### Crystals of two elements: calculated shear modulus, bulk modulus, density and volume per atom

Below we give the shear modulus, bulk modulus, density and volume per atom for 7 crystals of two elements, as calculated with PBE+SOC in VASP.

| crystal | shear modulus (GPa) | bulk modulus (GPa) | density (g/cm³) | volume per atom (Å³) |
|---|---|---|---|---|
| MgTe (rock salt) | 30.54 | 46.11 | 4.7 | 26.68 |
| GeSe (rock salt) | 43.50 | 58.68 | 5.5 | 22.73 |
| MgSe (rock salt) | 41.65 | 61.09 | 4.1 | 20.85 |
| GeS (rock salt) | 48.49 | 64.95 | 4.3 | 20.08 |
| MgS (rock salt) | 52.22 | 74.77 | 2.6 | 17.81 |
| Al3Ni (Cu3Au type) | 35.85 | 110.62 | 4.1 | 14.23 |
| MgO (rock salt) | 120.07 | 152.46 | 3.5 | 9.57 |

Sorting the crystals by bulk modulus gives exactly the reverse of the order by volume per atom. In the series MgO 152.46 GPa, MgS 74.77 GPa, MgSe 61.09 GPa, MgTe 46.11 GPa, one element moves down its group of the periodic table, and the bulk modulus decreases with every step. With 152.46 GPa, MgO reaches the highest bulk modulus of the set. MgTe marks the other end with 46.11 GPa.